# Calculated maximum zone-centre phonon frequency without LO shift and volume per atom of crystals of space group P6_3/mmc

For 21 crystals of space group P6_3/mmc I computed the maximum zone-centre phonon frequency without LO shift and volume per atom with PBE. The calculations were carried out in Quantum ESPRESSO, and the table summarizes the results. The mean atomic mass column requires no calculation, as it is determined by the formula of each crystal.

| crystal | max. phonon at Γ, no LO shift (cm⁻¹) | volume per atom (Å³) | mean atomic mass (u) |
|---|---|---|---|
| C | 1297 | 5.7 | 12.01 |
| LiO | 795 | 8.3 | 11.47 |
| WN2 | 1088 | 9.7 | 70.62 |
| AlCuO2 | 814 | 10.3 | 30.63 |
| AlAgO2 | 757 | 11.4 | 41.71 |
| AlAuO2 | 750 | 11.5 | 63.99 |
| Cu | 245 | 11.9 | 63.55 |
| GaInO3 | 628 | 11.9 | 46.51 |
| SrMnO3 | 667 | 12.8 | 38.11 |
| CuScO2 | 710 | 13.0 | 35.12 |
| MnPbO3 | 644 | 13.1 | 62.03 |
| Re | 171 | 14.9 | 186.21 |
| Li3As | 456 | 16.1 | 23.94 |
| WAs2 | 321 | 19.7 | 111.23 |
| ScTlS2 | 350 | 23.5 | 78.36 |
| Ge | 279 | 23.8 | 72.63 |
| KZnP | 310 | 24.7 | 45.15 |
| RbVCl3 | 322 | 27.6 | 48.55 |
| CaS | 252 | 28.3 | 36.07 |
| NaHgSb | 130 | 30.4 | 115.11 |
| Ba3BiAs | 196 | 43.7 | 139.18 |

At 1297 cm⁻¹, the maximum zone-centre phonon frequency without LO shift of C is the highest in the table. The lowest maximum zone-centre phonon frequency without LO shift, 130 cm⁻¹, belongs to NaHgSb. I observe a general tendency for the volume per atom to be smaller in crystals whose maximum zone-centre phonon frequency without LO shift is higher, with some exceptions. This does not hold for ScTlS2 and Cu. Although ScTlS2 has the higher maximum zone-centre phonon frequency without LO shift (350 cm⁻¹ against 245 cm⁻¹), its volume per atom (23.5 Å³) is larger than that of Cu (11.9 Å³). A further exception is found for RbVCl3 and Re: RbVCl3 has the higher maximum zone-centre phonon frequency without LO shift (322 cm⁻¹ against 171 cm⁻¹), yet its volume per atom of 27.6 Å³ is larger than the 14.9 Å³ of Re. I find a mean maximum zone-centre phonon frequency without LO shift of 721 cm⁻¹ for the 8 crystals that contain oxygen, and of 417 cm⁻¹ for the rest. The series AlCuO2 814 cm⁻¹, AlAgO2 757 cm⁻¹, AlAuO2 750 cm⁻¹ differs only in one element, taken down a group, and the maximum zone-centre phonon frequency without LO shift falls monotonically along it.